We calculated the lattice parameter a, minimum optical phonon frequency and longitudinal speed of sound of 9 crystals of space group Pm-3. The method was PET-MAD-S 1.6, and the program was UPET 0.3.1.

| crystal | a (Å) | min. optical phonon at Γ (cm⁻¹) | longitudinal speed of sound (km/s) |
|---|---|---|---|
| AlMo6Ge | 4.9465 | 141.5 | 6.188 |
| AlGaMo6 | 4.9488 | 141.0 | 6.088 |
| AlMo6Sn | 5.0287 | 135.0 | 6.082 |
| Al7Mo | 5.0077 | 130.8 | 7.255 |
| Nb7Mo | 5.2378 | 110.1 | 4.856 |
| IrMo7 | 4.9914 | 109.2 | 5.485 |
| IrW7 | 5.0231 | 102.3 | 4.664 |
| Nb6BiSb | 5.3242 | 89.3 | 5.127 |
| Ta7Ir | 5.1887 | 88.8 | 3.989 |

The table shows a trend. When the longitudinal speed of sound is higher, the minimum optical phonon frequency is mostly higher too. Compare Al7Mo and AlGaMo6: longitudinal speed of sound 7.255 km/s and 6.088 km/s, minimum optical phonon frequency 130.8 cm⁻¹ and 141.0 cm⁻¹. Here the crystal with the higher longitudinal speed of sound has the lower minimum optical phonon frequency, against the trend. Group the crystals that contain aluminium. There are 4 of them, with a mean minimum optical phonon frequency of 137.1 cm⁻¹. The others average 99.9 cm⁻¹. AlMo6Ge has the highest minimum optical phonon frequency in the table, 141.5 cm⁻¹. Ta7Ir has the lowest, 88.8 cm⁻¹.